### Computed ionisation energy and band gap for a set of films that contain indium

Using VASP at the r2SCAN level, the ionisation energy and band gap were computed for 12 films that contain indium, and the table below reports them. The geometries entering the workflow had already been relaxed using PBE, not the method of the property calculations.

| crystal | crystal structure | film | ionisation energy (eV) | band gap (eV) |
|---|---|---|---|---|
| AlIn2Sb2As(11-20) | P3m1 | 6.7 Å | 5.086 | 0.60 |
| InAs(110) | zinc blende | 17.5 Å | 5.090 | 0.60 |
| YIn2N3(010) | Immm | 9.7 Å | 4.152 | 0.68 |
| AlIn2As2P(010) | Cm | 6.3 Å | 5.435 | 0.86 |
| InBi(110) | zinc blende | 4.8 Å | 4.586 | 0.93 |
| InSb(110) | zinc blende | 9.4 Å | 4.792 | 0.95 |
| Al2Ga2InSb5(11-20) | R3m | 8.9 Å | 4.906 | 0.98 |
| AgInTe2(110) | I-42d | 7.0 Å | 5.470 | 1.34 |
| In2Se3(100) | Imm2 | 10.4 Å | 5.922 | 1.45 |
| AlGaInP3(11-20) | P3m1 | 8.0 Å | 5.723 | 1.70 |
| In5As3P2(11-20) | R3m | 4.3 Å | 5.457 | 1.96 |
| AlIn2AsP2(100) | Imm2 | 4.2 Å | 5.745 | 2.20 |

- With ionisation energy values of 5.435 eV and 5.457 eV, AlIn2As2P(010) and In5As3P2(11-20) are close in this respect, but their band gap values of 0.86 eV and 1.96 eV set them clearly apart.
- In general, a higher ionisation energy goes along with a larger band gap in these crystals, with some exceptions.
- The comparison between InAs(110) and InBi(110) departs from this pattern, since InAs(110) has the higher ionisation energy, 5.090 eV against 4.586 eV, while its band gap is smaller, 0.60 eV against 0.93 eV.
- Likewise, AlIn2As2P(010) has a higher ionisation energy than Al2Ga2InSb5(11-20) (5.435 eV against 4.906 eV), and still the band gap of AlIn2As2P(010) is smaller, with 0.86 eV compared with 0.98 eV.
- For the 4 entries that contain phosphorus, the band gap averages 1.68 eV, compared with 0.94 eV for all other entries.